**Calculated Young's modulus, Debye temperature and lattice parameter a of crystals of space group P-4m2 that contain tellurium**

Listed here are Young's modulus, Debye temperature and lattice parameter a for 8 crystals of space group P-4m2 that contain tellurium. They were obtained from calculations with GPAW at the PBEsol level. The mean atomic mass is not a calculated quantity. It follows directly from the chemical formula.

```
crystal      Young's modulus (GPa)  elastic Debye temperature (K)  a (Å)  mean atomic mass (u)
HgCdTe2                       38.2                         147.79   4.60                 142.1
Mg2ZnCdTe4                    38.4                         182.22   4.48                  92.1
GaAgTe2                       44.4                         178.20   4.33                 108.2
In3AgSb2Te2                   45.9                         177.28   4.57                 118.9
In3AuSb2Te2                   47.0                         171.37   4.57                 130.0
In3AgAs2Te2                   50.2                         191.73   4.39                 107.2
In3AgP2Te2                    54.0                         208.15   4.30                  96.2
In3AuP2Te2                    55.7                         199.68   4.31                 107.3
```

Of the crystals listed, In3AgP2Te2 has the highest Debye temperature, at 208.15 K, and HgCdTe2 the lowest, at 147.79 K. Crystals with a larger lattice parameter a tend to have a lower Debye temperature, though not in every case.

Mg2ZnCdTe4 and GaAgTe2 do not follow this tendency. Mg2ZnCdTe4 has the larger lattice parameter a (4.48 Å against 4.33 Å), but its Debye temperature (182.22 K) is higher than that of GaAgTe2 (178.20 K). For the series In3AgP2Te2 208.15 K, In3AgAs2Te2 191.73 K, In3AgSb2Te2 177.28 K, in which only one element changes down its group, each step lowers the Debye temperature. Splitting the table by whether the crystals contain indium gives mean Debye temperatures of 189.64 K for those 5 crystals and 169.40 K for the others.